### Table of maximum shift of a host atom and defect formation energy for point defects in crystals that contain zinc

Calculations with MACE-MPA-0 in MACE gave the maximum shift of a host atom and defect formation energy of 15 point defects in crystals that contain zinc shown in the table.

| crystal | crystal structure | defect | max. shift of a host atom (Å) | defect formation energy (eV) |
|---|---|---|---|---|
| Mg5Zn2O7 | C2/m | H interstitial, cell of 29 atoms | 0.26 | 2.064 |
| Zn2Al3GaO8 | R-3m | O vacancy (next to 3 Al and 1 Zn), cell of 27 atoms | 0.47 | 6.360 |
| MgZn4CdO6 | Cm | Zn vacancy (site 1 of 4), cell of 35 atoms | 0.65 | 4.069 |
| Zn3Al5Au4 | P-42m | O interstitial, cell of 25 atoms | 0.87 | −2.403 |
| Zn5CdO6 | P3m1 | Li interstitial, cell of 37 atoms | 0.22 | −0.394 |
| ZnGeO3 | R-3 | Zn vacancy, cell of 39 atoms | 0.23 | 4.497 |
| Mg2Zn3S5 | R3m | Zn-on-Mg antisite (site 1 of 2), cell of 30 atoms | 0.08 | 1.167 |
| ZnAlInSe4 | I-4 | Al-on-In antisite, cell of 35 atoms | 0.19 | −0.777 |
| Mg2ZnO3 | P-3m1 | O vacancy (next to 6 Mg), +1.2% biaxial strain in the (0001) plane, cell of 23 atoms | 0.02 | 7.394 |
| YZnAsO | P4/nmm | Y-on-Zn antisite, cell of 32 atoms | 0.20 | −0.560 |
| Zn2Al3InO8 | Cm | O vacancy (site 8 of 8), cell of 27 atoms | 0.34 | 4.525 |
| MgZn2CdO4 | P3m1 | Mg vacancy, cell of 31 atoms | 0.31 | 7.133 |
| MgZnO2 | P3m1 | Mg vacancy (site 3 of 3), cell of 35 atoms | 0.48 | 7.075 |
| Zn3Ga2Se6 | R3 | Ga vacancy (site 1 of 2), cell of 43 atoms | 0.17 | 3.555 |
| ZnTe | I-4m2 | Te-on-Zn antisite, −1.2% biaxial strain in the (001) plane, cell of 32 atoms | 0.40 | 3.600 |

The largest value of defect formation energy belongs to the O vacancy in Mg2ZnO3 (7.394 eV), the smallest to the O interstitial in Zn3Al5Au4 (−2.403 eV). Defect formation energy and maximum shift of a host atom show no clear relation in this table. For the 10 entries that contain oxygen, the mean defect formation energy is 4.216 eV. It is 1.028 eV for all other entries.

Neutral defects only. Atoms added or removed are exchanged with the pure elements.